I used CP2K 2026.2 with PBE+D3 to calculate the density, minimum direct gap, effective hole mass and effective electron mass of 16 crystals that contain sulfur. The table collects the results.

```
crystal,structure,density (g/cm³),minimum direct gap (eV),hole mass (mₑ),electron mass (mₑ)
AlGa2InS6,R3,4.1,1.0,0.651,0.099
CaS,rock salt,2.6,3.4,0.495,0.415
CdS,wurtzite,4.7,1.1,0.327,0.121
BiSb3S6,Cm,5.1,0.3,0.307,0.202
GaInS2,R3m,4.3,0.8,0.302,0.157
GaInS2,P6_3mc,4.3,0.8,0.288,0.153
Zn5PbS6,P3m1,4.7,1.2,0.563,0.907
LiSbS2,R-3m,3.9,1.0,0.791,0.266
Al2SeS,P-6m2,2.9,2.3,0.518,0.506
Zn2Cd2SeS3,Pm,4.7,0.9,0.338,0.124
GeSn3S8,P2/m,4.2,1.0,0.833,0.542
Zn4Te2SeS,Amm2,5.2,0.9,0.209,0.106
LaCuTeS,P2_1/c,6.4,0.4,0.324,0.267
ZnS,P6_3mc,4.1,2.1,0.400,0.174
Zn2Cd2Te3S,Cm,5.5,0.4,0.152,0.072
LiCuS,P6_3/mmc,3.9,0.9,0.299,0.173
```

Where the density is higher, the minimum direct gap tends to be smaller. The tendency does not hold for Zn5PbS6 and LiCuS. The density of Zn5PbS6 is higher (4.7 g/cm³ against 3.9 g/cm³), but its minimum direct gap (1.2 eV) is larger than that of LiCuS (0.9 eV). The 3 crystals that contain tellurium have a mean minimum direct gap of 0.6 eV, the others one of 1.3 eV. The minimum direct gap of CaS, 3.4 eV, is the largest in the table, and that of BiSb3S6, 0.3 eV, is the smallest.